### Films that contain sulfur: surface energy and mean nearest-neighbour distance

We consider 14 films that contain sulfur. Their surface energy and mean nearest-neighbour distance, given in the table, are results of PET-MAD-S 1.6+D3(BJ) calculations carried out in UPET.

| crystal | crystal structure | film | surface energy (J/m²) | mean nearest-neighbour distance (Å) |
|---|---|---|---|---|
| BeS(110) | zinc blende | 5.2 Å | 0.91 | 2.0350 |
| ZnCd2S3(100) | I-4m2 | 8.1 Å | 0.60 | 2.3838 |
| ZnS(10-10) | P6_3mc | 7.8 Å | 1.07 | 2.2114 |
| MgZn4SeS4(11-20) | R3m | 3.9 Å | 0.54 | 2.2744 |
| Cd4SeS3(010) | Cm | 10.6 Å | 0.51 | 2.5067 |
| KBiS2(11-20) | R-3m | 8.2 Å | 0.46 | 2.7168 |
| Na4ZnCdS4(001) | I222 | 21.8 Å | 0.47 | 2.5404 |
| PdPtSe2S2(001) | P2_1/c | 8.4 Å | 0.85 | 2.2754 |
| ZnGaPS(11-20) | R3m | 7.6 Å | 0.87 | 2.2953 |
| CaS(001) | rock salt | 14.1 Å | 0.66 | 2.8169 |
| CdHgS2(100) | Pmn2_1 | 6.3 Å | 0.46 | 2.4657 |
| MgNb2S4(001) | Pnnm | 6.7 Å | 1.77 | 2.4009 |
| CdHgTeS(11-20) | R3m | 4.4 Å | 0.30 | 2.5538 |
| LaSO(110) | Cmce | 5.4 Å | 1.15 | 2.1452 |

The surface energy ranges from 0.30 J/m² for CdHgTeS(11-20) to 1.77 J/m² for MgNb2S4(001). A larger mean nearest-neighbour distance is generally accompanied by a lower surface energy in this table. Consider, as a counterexample, CaS(001) and CdHgS2(100). The mean nearest-neighbour distance is 2.8169 Å for CaS(001) and 2.4657 Å for CdHgS2(100), whereas the surface energy is 0.66 J/m² and 0.46 J/m², so the surface energy of CaS(001) is higher despite its larger mean nearest-neighbour distance. A second exception is found in MgNb2S4(001) and MgZn4SeS4(11-20): MgNb2S4(001) has the larger mean nearest-neighbour distance (2.4009 Å against 2.2744 Å), yet its surface energy of 1.77 J/m² is higher than that of MgZn4SeS4(11-20), which is 0.54 J/m². For the 5 crystals that contain cadmium, the mean surface energy amounts to 0.47 J/m², compared with 0.92 J/m² for the remainder of the table. With mean nearest-neighbour distances of 2.3838 Å and 2.4009 Å, ZnCd2S3(100) and MgNb2S4(001) are almost alike in this respect, yet the surface energy is 0.60 J/m² for the one and 1.77 J/m² for the other.